**Formation energy, density and degree of spin polarisation near the Fermi level of crystals that contain ruthenium**

In this exercise we look at 14 crystals that contain ruthenium. Their formation energy, density and degree of spin polarisation near the Fermi level were calculated with r2SCAN, using VASP 6.6.1, and are listed in the table.

```
crystal      structure  formation energy (eV/atom)  density (g/cm³)  degree of spin polarisation (%)
Al2FeRuO6         C2/m                     −1.2725            4.197                               37
Sr2CaRuO6         I4/m                     −2.4389            5.023                              100
Sr2TiRuO6       P4/mmm                     −2.7813            5.767                               88
Sr2NbRuO6         I4/m                     −2.7371            6.131                              100
SrRuO3            Imma                     −2.0864            6.447                               99
Ba2TiRuO6        Fm-3m                     −2.7661            6.735                              100
La2AlRuO6          R-3                     −3.0291            7.133                              100
Ba2RuSnO6        Fm-3m                     −2.2396            7.212                               92
CoNi2Ru3Si3      I-4m2                      0.0227            7.584                               31
Ba2TaRuO6        Fm-3m                     −2.7830            8.106                              100
AlCuRu            Imma                     −0.1678            8.217                               28
GdRu2Si2        I4/mmm                     −0.9323            8.225                               10
TiRuPb2O6         I4/m                     −1.8751            8.914                              100
CoRu7            P-6m2                      0.0511           11.991                                5
```

In most cases, a crystal with a higher formation energy has a lower degree of spin polarisation near the Fermi level. The tendency does not hold for TiRuPb2O6 and Sr2TiRuO6: TiRuPb2O6 has the higher formation energy, −1.8751 eV/atom against −2.7813 eV/atom, but a higher degree of spin polarisation near the Fermi level, 100 % against 88 %. Grouping the crystals helps here: the 10 that contain oxygen have a mean degree of spin polarisation near the Fermi level of 92 %, the rest a mean of 18 %.

Calculations of this kind do not show whether all of these crystals can be made, and some of them exist only on paper.